**Computed band gap and effective electron mass for a set of crystals that contain silver**

What follows is a table of band gap and effective electron mass for 6 crystals that contain silver, computed with CP2K at the PBE+D3(BJ) level. The geometries come from an earlier relaxation with PBE and were kept as they were for the present calculations. Unlike the other columns, the mean atomic mass is not calculated in these runs. It is derived from the formula alone.

| crystal | band gap (eV) | electron mass (mₑ) | mean atomic mass (u) |
|---|---|---|---|
| Na7AgB4O10 (P1) | 2.69 | 0.6 | 21.5 |
| Li2Al3AgO6 (C2/m) | 2.35 | 0.4 | 24.9 |
| Ag2IBr (C2/m) | 0.78 | 0.2 | 105.6 |
| Li7AgO4 (R-3m) | 2.15 | 0.8 | 18.4 |
| Na7AgO4 (R-3m) | 0.93 | 0.4 | 27.7 |
| Cu7AgO4 (R-3m) | 0.33 | 1.1 | 51.4 |

The band gap is largest for Na7AgB4O10, with 2.69 eV, and smallest for Cu7AgO4, with 0.33 eV. In general, the band gap runs against the mean atomic mass: where the mean atomic mass is higher, the band gap is usually smaller. Set against Li7AgO4, Na7AgB4O10 breaks the pattern: with 21.5 u its mean atomic mass is higher than the 18.4 u of Li7AgO4, but with 2.69 eV its band gap is larger than the 2.15 eV of Li7AgO4.